Formation energy and Debye temperature for crystals that contain vanadium

Each row is one of 10 crystals that contain vanadium. The columns hold formation energy and Debye temperature. The values come from MACE-MPA-0 calculations run in MACE.

```
crystal    structure  formation energy (eV/atom)  elastic Debye temperature (K)
Ta4VCr2N7       C2/m                       -0.85                          355.5
V7Co          I4/mmm                       -0.07                          408.6
Nb3V3S8           Pm                       -1.02                          408.6
Ta2Nb3VN6         P3                       -0.93                          438.2
NbVNi6          C2/m                       -0.26                          491.2
V2CoNiSi8       C2/m                       -0.26                          507.5
Nb4VN5        I4/mmm                       -0.94                          517.2
VMnP2         Pmn2_1                       -0.66                          556.0
Ti2VW3N6        Imm2                       -0.82                          588.9
V4CN3           Cmmm                       -0.91                          665.7
```

Knowing the Debye temperature of a crystal here says little about its formation energy. The mean formation energy is -0.89 eV/atom for the 5 crystals that contain nitrogen. For the remaining crystals it is -0.45 eV/atom. V2CoNiSi8 and Nb4VN5 share almost the same Debye temperature: 507.5 K against 517.2 K. Their formation energy differs clearly: -0.26 eV/atom against -0.94 eV/atom.